C-axis Drude plasma energy and Fermi velocity for crystals with the hcp structure

For 6 crystals with the hcp structure, the c-axis Drude plasma energy and Fermi velocity were calculated in SIESTA 5.4.2 at the PBEsol level and are listed in the table.

| crystal | c-axis Drude plasma energy (eV) | mean Fermi velocity (×10⁵ m/s) |
|---|---|---|
| Zn | 11.53 | 14.76 |
| Sn | 10.56 | 12.47 |
| Os | 9.47 | 7.99 |
| Re | 8.86 | 5.59 |
| La | 5.79 | 3.73 |
| Zr | 4.47 | 3.35 |

Of all entries, Zn reaches the highest c-axis Drude plasma energy with 11.53 eV, while Zr stays at 4.47 eV, the lowest value listed. The sequence of crystals is the same whether one sorts by c-axis Drude plasma energy or by Fermi velocity.